**Calculated density and volume per atom for crystals of three elements**

The density and volume per atom shown here for 7 crystals of three elements come from r2SCAN calculations run in VASP. The column for mean atomic mass is derived from the formula alone.

```
crystal   structure  density (g/cm³)  mean atomic mass (u)  volume per atom (Å³)
ZrCo3B2      P6/mmm              7.9                 48.27                 10.15
HfSiO4        I-4m2              6.7                 45.10                 11.16
CaRh2P2      I4/mmm              6.6                 61.57                 15.59
Na3SBr        Pm-3m              2.1                 36.19                 28.39
TiNCl          Pmmn              3.1                 32.44                 17.34
NaLi4Hg       F-43m              3.5                 41.89                 19.76
Ga3SbAs2       P3m1              5.4                 80.13                 24.82
```

With 28.39 Å³, Na3SBr has the largest volume per atom listed, while ZrCo3B2 has the smallest at 10.15 Å³. Crystals with a larger volume per atom mostly have a lower density. One exception is Ga3SbAs2: its volume per atom is larger than that of TiNCl (24.82 Å³ against 17.34 Å³), yet its density is higher (5.4 g/cm³ against 3.1 g/cm³). Comparing Ga3SbAs2 and TiNCl, the larger volume per atom of Ga3SbAs2 would lower its density, but its atoms are heavier on average (80.13 u against 32.44 u). As density is the mean atomic mass over the volume per atom, this makes Ga3SbAs2 the denser of the two.